**Calculated basal-plane Drude plasma energy, product of resistivity and mean free path and bulk modulus of crystals that contain barium**

The table below lists the basal-plane Drude plasma energy, product of resistivity and mean free path and bulk modulus of 6 crystals that contain barium, as calculated with PBEsol in the unnamed plane-wave code.

| crystal | structure | basal-plane Drude plasma energy (eV) | resistivity × mean free path (×10⁻¹⁶ Ω m²) | bulk modulus (GPa) |
|---|---|---|---|---|
| BaAuSi2Ge | I4mm | 5.81 | 19.0 | 79.0 |
| BaGa3Pt | I4mm | 5.48 | 13.1 | 72.2 |
| BaCuSn3 | I4mm | 5.44 | 22.1 | 55.5 |
| BaMgSi3 | I-4m2 | 4.43 | 18.9 | 54.8 |
| BaZn2Ni | R3m | 5.25 | 12.4 | 54.3 |
| BaZn3Ga | I4mm | 4.84 | 13.7 | 52.9 |

Among the crystals in the table, BaAuSi2Ge has the highest bulk modulus, at 79.0 GPa, while BaZn3Ga has the lowest, at 52.9 GPa. As a rule, those crystals whose basal-plane Drude plasma energy is higher also have a bulk modulus that is higher. Not every crystal fits. BaZn2Ni has a higher basal-plane Drude plasma energy than BaMgSi3 (5.25 eV against 4.43 eV), but a lower bulk modulus (54.3 GPa against 54.8 GPa). For BaGa3Pt the basal-plane Drude plasma energy is 5.48 eV and for BaCuSn3 it is 5.44 eV, nearly the same value, but the bulk modulus is 72.2 GPa for the former and 55.5 GPa for the latter.